**Bulk modulus, elastic constant C44 and elastic constant C33 of crystals that contain chlorine**

This table contains 16 crystals that contain chlorine. Their bulk modulus, elastic constant C44 and elastic constant C33 were computed with PET-OMat-S+D3(BJ) in UPET 0.3.1.

| crystal | bulk modulus (GPa) | C44 (GPa) | C33 (GPa) |
|---|---|---|---|
| AlCl3 (R-3c) | 44.47 | 42.6 | 109.8 |
| TiBrCl (P4/nmm) | 54.76 | 21.4 | 151.3 |
| LiYNCl (R3m) | 58.83 | 20.0 | 83.6 |
| BaCl2 (P-62m) | 35.77 | 16.8 | 51.0 |
| ZrPCl (P3m1) | 34.18 | 10.2 | 38.3 |
| Cs2BrCl (R-3m) | 12.47 | 9.9 | 16.2 |
| Mg2BrCl3 (P3m1) | 26.50 | 7.7 | 30.6 |
| Cs2SnPbCl6 (P4/m) | 22.81 | 6.3 | 54.2 |
| CsNaPb2Cl6 (P4/mmm) | 20.23 | 5.7 | 46.4 |
| VCl2 (CdI2 type) | 19.38 | 4.9 | 13.9 |
| ScAlCl6 (R3) | 18.54 | 4.2 | 22.7 |
| LiAgCl2 (R3m) | 27.73 | 4.0 | 53.0 |
| TiPbI3Cl3 (P3) | 8.42 | 2.1 | 17.5 |
| Ti2BrN2Cl (R3m) | 52.75 | 2.0 | 49.6 |
| Zn2NCl (R3m) | 47.30 | 1.7 | 49.1 |
| CsTlICl (P4mm) | 11.74 | 0.4 | 20.1 |

In most cases, the bulk modulus is higher where the elastic constant C33 is higher. The tendency is not followed by Cs2SnPbCl6 and Zn2NCl. Although the elastic constant C33 of Cs2SnPbCl6 is higher (54.2 GPa against 49.1 GPa), its bulk modulus is lower than that of Zn2NCl (22.81 GPa against 47.30 GPa). These results do not indicate whether every crystal listed can be made, and some of the crystals exist only on paper.